For 6 crystals with the spinel structure that contain sulfur, the band gaps were calculated with PBEsol, using FLEUR. The table collects the results. All calculations start from structures that had been relaxed with r2SCAN. The mean atomic mass in the table follows from the formula alone and needs no calculation.

```
crystal  mean atomic mass (u)  band gap (eV)
Cr2CdS4                    49          0.377
MnCr2S4                    41          0.278
Y2CdS4                     60          0.999
Ti2CuS4                    41          0.000
MgSc2S4                    35          1.464
Co2NiS4                    44          0.000
```

The band gap does not follow the mean atomic mass in any clear way within this set.